## Change in volume per atom and distance to the site's neighbours of point defects in crystals that contain silicon

Each of the 9 point defects in crystals that contain silicon in the table was calculated with WC in Quantum ESPRESSO, and the table gives the resulting change in volume per atom and distance to the site's neighbours.

```
crystal	crystal structure	defect	change in volume (%)	mean distance to neighbours (Å)
TiPtSi	I-4m2	25% Ta, −0.8% biaxial strain in the (001) plane	1.106	2.5557
TiSi	Cmmm	25% Ge, +1.2% biaxial strain in the (100) plane	1.280	2.7462
NbSi2	P6_222	16.7% As	1.759	2.8765
Si2GeC	P-4m2	25% Al	1.935	2.0549
MoSi	P2_13	25% Ga	2.030	2.8126
Si2PbC3	P3m1	16.7% B	3.147	2.0392
Si3Ge4Sn	Amm2	25% Sb, +2.4% biaxial strain in the (001) plane	3.932	2.6775
SiGe	P-3m1	16.7% Pb	5.582	2.6117
CoSi	P2_13	25% Sb	36.302	3.0516
```

Of all the entries, CoSi with 25% Sb reaches the largest distance to the site's neighbours and Si2PbC3 with 16.7% B the smallest, with 3.0516 Å and 2.0392 Å respectively. The distance to the site's neighbours and the change in volume per atom vary largely independently of one another across the table.